### Calculated net spin moment per atom, density of states near the Fermi level and work function of films with (11-20) faces

This table holds the net spin moment per atom, density of states near the Fermi level and work function that I calculated for 7 films with (11-20) faces. The calculations were done with PBE in GPAW.

\begin{tabular}{lrrrrr}
\hline
crystal & crystal structure & film & net moment per atom (μB) & DOS within 0.2 eV of the Fermi level (states/eV per atom) & work function (eV) \\
\hline
NiPt(11-20) & R-3m & 5.4 Å & 0.601 & 1.83 & 4.99 \\
Co3Ge2(11-20) & P-6m2 & 7.9 Å & 0.554 & 1.07 & 4.80 \\
CoNiPd(11-20) & P3m1 & 5.3 Å & 0.987 & 1.22 & 4.52 \\
CoRh(11-20) & WC type & 6.6 Å & 1.391 & 1.31 & 4.41 \\
CoAg(11-20) & R-3m & 9.5 Å & 0.892 & 1.07 & 4.21 \\
AlCo(11-20) & R-3m & 6.8 Å & 0.415 & 0.97 & 4.13 \\
Cr2W3N5(11-20) & – & 7 Å, Cr at the surface & 0.488 & 0.39 & 4.05 \\
\hline
\end{tabular}

Of all the crystals, NiPt(11-20) has the highest density of states near the Fermi level, at 1.83 states/eV per atom, and Cr2W3N5(11-20) has the lowest, at 0.39 states/eV per atom. The density of states near the Fermi level and the work function tend to rise together: a higher density of states near the Fermi level usually comes with a larger work function. CoRh(11-20) and Co3Ge2(11-20) are an exception. CoRh(11-20) has the higher density of states near the Fermi level (1.31 states/eV per atom against 1.07 states/eV per atom). Yet its work function is smaller, at 4.41 eV against 4.80 eV.